Crystals of four elements: longitudinal speed of sound, bulk modulus and minimum optical phonon frequency

The longitudinal speed of sound, bulk modulus and minimum optical phonon frequency shown below were not measured but calculated, with SevenNet-0 in SevenNet, for 10 crystals of four elements.

```
crystal     structure  longitudinal speed of sound (km/s)  bulk modulus (GPa)  min. optical phonon at Γ (cm⁻¹)
Sc2AlRuO6          R3                                 7.5                 187                              159
HfTiCrN3         Imm2                                 6.6                 261                              118
Lu2YAlO6          R-3                                 5.6                 132                              115
Zr4Hf2C3N3       C2/m                                 6.8                 241                              113
YScGa2O6        P-3m1                                 7.2                 167                              104
HfZn4SiO8         I-4                                 5.3                 113                               77
BaCo2AsP         I4mm                                 4.2                  75                               73
MgZnSnO4         Imma                                 6.1                 134                               71
Hf2TiP2O       I4/mmm                                 5.2                 146                               57
La2LuY3O9        P3m1                                 5.0                 129                               46
```

Of all the crystals listed, Sc2AlRuO6 has the highest longitudinal speed of sound (7.5 km/s) and BaCo2AsP the lowest (4.2 km/s). The bulk modulus and the longitudinal speed of sound generally go up together here: where the bulk modulus is higher, the longitudinal speed of sound is usually higher too.

The comparison of HfTiCrN3 with Sc2AlRuO6 goes against the trend. Although HfTiCrN3 has the higher bulk modulus of the two, 261 GPa rather than 187 GPa, its longitudinal speed of sound is lower: 6.6 km/s against 7.5 km/s. The tendency also fails for Hf2TiP2O compared with Lu2YAlO6. Here Hf2TiP2O is the crystal with the higher bulk modulus (146 GPa versus 132 GPa), and still its longitudinal speed of sound is lower, since it comes to 5.2 km/s, whereas Lu2YAlO6 has 5.6 km/s.